## Calculated density of states near the Fermi level, lattice parameter a and density of crystals of space group I4/mmm that contain carbon

For this exercise, the density of states near the Fermi level, lattice parameter a and density of 9 crystals of space group I4/mmm that contain carbon were calculated with AM05, using VASP, and collected in the table below.

\begin{tabular}{lrrr}
\hline
crystal & DOS within 0.2 eV of the Fermi level (states/eV per atom) & a (Å) & density (g/cm³) \\
\hline
Hf4CN3 & 0.258 & 4.512 & 13.86 \\
Sc2GaC2 & 0.413 & 3.314 & 4.55 \\
Li2YB2C & 0.307 & 3.527 & 2.99 \\
YNi2B2C & 0.461 & 3.504 & 6.31 \\
Sc2BC2 & 0.363 & 3.300 & 3.59 \\
Sc2AlC2 & 0.503 & 3.284 & 3.48 \\
YPd2B2C & 0.446 & 3.723 & 7.51 \\
Zr4CN3 & 0.289 & 4.578 & 7.24 \\
Sc2PC2 & 0.289 & 3.304 & 3.88 \\
\hline
\end{tabular}

The highest density in the table belonged to Hf4CN3, at 13.86 g/cm³, while Li2YB2C had the lowest density, at 2.99 g/cm³. On the whole, the density was higher where the lattice parameter a was larger. Comparing Li2YB2C with Sc2PC2 gave a counterexample. The lattice parameter a of Li2YB2C, 3.527 Å, was larger than that of Sc2PC2, 3.304 Å, whereas its density, 2.99 g/cm³, was lower than the 3.88 g/cm³ found for Sc2PC2. The 4 crystals that contain scandium had a mean density of 3.88 g/cm³, against 7.58 g/cm³ for the rest. With only one element exchanged for its heavier group partner at each step, the density did not move consistently: Sc2BC2 3.59 g/cm³, Sc2AlC2 3.48 g/cm³, Sc2GaC2 4.55 g/cm³.